Density, volume per atom and net spin moment per atom of crystals of four elements

The table lists the density, volume per atom and net spin moment per atom of 8 crystals of four elements, calculated with PBE+D3(BJ) in the unnamed plane-wave code.

| crystal | structure | density (g/cm³) | volume per atom (Å³) | net moment per atom (μB) |
|---|---|---|---|---|
| Cr2SiGeTe6 | R3 | 6.1 | 26.46 | 0.600 |
| V2TeSeS2 | P3m1 | 5.5 | 18.89 | 0.277 |
| V2W2Se7S | P3m1 | 7.6 | 19.20 | 0.143 |
| VAsSe2S2 | P3m1 | 5.0 | 19.34 | 0.138 |
| Ti2VSe2S4 | P3m1 | 4.4 | 18.27 | 0.108 |
| VReMo2S8 | P-6m2 | 5.6 | 16.98 | 0.099 |
| VMo2SnS8 | P-6m2 | 4.7 | 18.19 | 0.063 |
| ReW3Se3S5 | P3m1 | 8.6 | 18.30 | 0.045 |

As a rule, the volume per atom is larger where the net spin moment per atom is larger, with some exceptions. V2TeSeS2 runs against this: its net spin moment per atom is larger than that of VAsSe2S2 (0.277 μB against 0.138 μB), yet its volume per atom is smaller (18.89 Å³ against 19.34 Å³). Of the crystals listed, Cr2SiGeTe6 has the largest net spin moment per atom, at 0.600 μB, and ReW3Se3S5 the smallest, at 0.045 μB.